The table below lists the lattice parameter a, band gap and density of 14 crystals of space group I-42d, all calculated with PBEsol+D3 in SIESTA.

```json
[
  {"crystal": "InCuSe2", "a (Å)": 5.7194, "band gap (eV)": 0.00, "density (g/cm³)": 5.86},
  {"crystal": "CuAsN2", "a (Å)": 4.5786, "band gap (eV)": 0.00, "density (g/cm³)": 6.21},
  {"crystal": "CuSbN2", "a (Å)": 4.7003, "band gap (eV)": 0.00, "density (g/cm³)": 6.68},
  {"crystal": "GaCuTe2", "a (Å)": 5.9604, "band gap (eV)": 0.48, "density (g/cm³)": 6.09},
  {"crystal": "ZnSnP2", "a (Å)": 5.5999, "band gap (eV)": 1.00, "density (g/cm³)": 4.62},
  {"crystal": "AlAuS2", "a (Å)": 5.5381, "band gap (eV)": 1.11, "density (g/cm³)": 5.94},
  {"crystal": "MgGeP2", "a (Å)": 5.7604, "band gap (eV)": 1.34, "density (g/cm³)": 3.01},
  {"crystal": "AlCuTe2", "a (Å)": 5.9697, "band gap (eV)": 1.41, "density (g/cm³)": 5.41},
  {"crystal": "MgCdSe2", "a (Å)": 5.9813, "band gap (eV)": 1.68, "density (g/cm³)": 4.54},
  {"crystal": "CuPN2", "a (Å)": 4.4251, "band gap (eV)": 1.69, "density (g/cm³)": 5.37},
  {"crystal": "MgCdTe2", "a (Å)": 6.4322, "band gap (eV)": 1.70, "density (g/cm³)": 4.87},
  {"crystal": "LiGaTe2", "a (Å)": 6.2345, "band gap (eV)": 1.79, "density (g/cm³)": 4.82},
  {"crystal": "GeS2", "a (Å)": 5.2708, "band gap (eV)": 1.80, "density (g/cm³)": 3.42},
  {"crystal": "AlAgS2", "a (Å)": 5.6174, "band gap (eV)": 2.07, "density (g/cm³)": 4.05}
]
```

InCuSe2 and AlAuS2 have almost the same density (5.86 g/cm³ and 5.94 g/cm³), but their band gap differs clearly: 0.00 eV against 1.11 eV. There is a general tendency here: where the density is higher, the band gap is usually smaller. One exception is LiGaTe2 against MgGeP2: LiGaTe2 has the higher density (4.82 g/cm³ against 3.01 g/cm³), yet its band gap is larger, at 1.79 eV compared with 1.34 eV. The 6 crystals that contain copper have a mean band gap of 0.60 eV, compared with 1.56 eV for the rest.